We calculated the longitudinal speed of sound and elastic constant C13 of 10 crystals of four elements with PET-MAD-S 1.6, using UPET. The results are given in the table.

```
crystal,structure,longitudinal speed of sound (km/s),C13 (GPa)
AgIrRuMo,P3m1,4.7,90.53
NaInW2O8,I-4,4.2,65.84
Na2LiBr2Cl,P3m1,3.7,17.50
MgCu2SnTe4,I-4,3.5,39.14
Cs2TiWI6,P-3m1,2.4,13.26
TiRe3Te4S4,R3m,3.5,31.53
Ta2NbV3N6,P-6,7.9,136.75
Nb4Si2CN,P-3m1,7.2,173.37
NaAsTeSe,R3m,3.4,21.93
W2MoSi5Ge,I4mm,6.7,89.33
```

Where the longitudinal speed of sound is higher, the elastic constant C13 is usually higher too. Compare Na2LiBr2Cl and MgCu2SnTe4. The longitudinal speed of sound is 3.7 km/s for Na2LiBr2Cl and 3.5 km/s for MgCu2SnTe4. The elastic constant C13 of Na2LiBr2Cl, 17.50 GPa, is nevertheless lower than that of MgCu2SnTe4, 39.14 GPa. The 3 crystals that contain tellurium have a mean longitudinal speed of sound of 3.5 km/s. The others have a mean of 5.3 km/s.